### Crystals of space group P2/m that contain silver: calculated lattice parameter a and lattice parameter b

We used the unnamed code with PBEsol to calculate the lattice parameter a and lattice parameter b of 11 crystals of space group P2/m that contain silver, and the table summarizes what came out.

```
crystal       a (Å)   b (Å)
TiNb5Co8Ag2   7.329  4.2524
Ti2NbCo4Ag    7.247  4.1940
InAgPBr       6.878  3.9128
In2Ag9Bi      5.941  4.1560
In2Ag9Sb      5.899  4.1442
GaIn2Ag9      5.792  4.1521
Fe3Ag4Pd3Pt2  5.576  3.8034
Ni2CuAgSn4    5.206  4.0202
Co2CuAgSn4    5.195  4.0172
CoNiCuAgSn4   5.163  4.0351
Al5Ag         4.776  2.8936
```

The largest lattice parameter a in the table belongs to TiNb5Co8Ag2, at 7.329 Å, while Al5Ag has the smallest, at 4.776 Å. The lattice parameter b tends to follow the lattice parameter a, being larger for most crystals whose lattice parameter a is larger. InAgPBr and GaIn2Ag9 go against this tendency: with a lattice parameter a of 6.878 Å, InAgPBr exceeds GaIn2Ag9 (5.792 Å) in this respect, yet its lattice parameter b, 3.9128 Å, is smaller than that of GaIn2Ag9, 4.1521 Å. The mean lattice parameter a is 5.188 Å among the 3 crystals that contain copper and 6.180 Å among those that do not.

Whether every one of these crystals can actually be made is not something these calculations show, and some are known only on paper.